Band gap, ionisation energy and electron affinity in a set of single layers

Here we look at 8 single layers. Their band gap, ionisation energy and electron affinity were calculated with r2SCAN in GPAW and are given in the table. The geometries were not relaxed in this step, but earlier with r2SCAN+rVV10.

| crystal | band gap (eV) | ionisation energy (eV) | electron affinity (eV) |
|---|---|---|---|
| PtTeSe | 0.66 | 5.6 | 4.9 |
| SnPS3 | 1.90 | 5.9 | 4.0 |
| WS2 | 1.97 | 5.9 | 4.0 |
| MoTe2 | 1.16 | 5.0 | 3.9 |
| Ge4TeSe3 | 1.33 | 4.6 | 3.3 |
| SiC | 2.90 | 5.2 | 2.3 |
| HfSnO3 | 3.94 | 5.8 | 1.9 |
| BN | 5.24 | 6.0 | 0.8 |

The band gap and the electron affinity mostly move in opposite directions here. Not every pair fits. WS2 has a band gap of 1.97 eV and Ge4TeSe3 one of 1.33 eV, so the band gap of WS2 is larger, but the electron affinity of WS2 is larger: 4.0 eV, compared with 3.3 eV for Ge4TeSe3. If we split the table, the 3 crystals that contain tellurium come to a mean band gap of 1.05 eV, compared with 3.19 eV for the others. The band gap spans from 0.66 eV for PtTeSe to 5.24 eV for BN.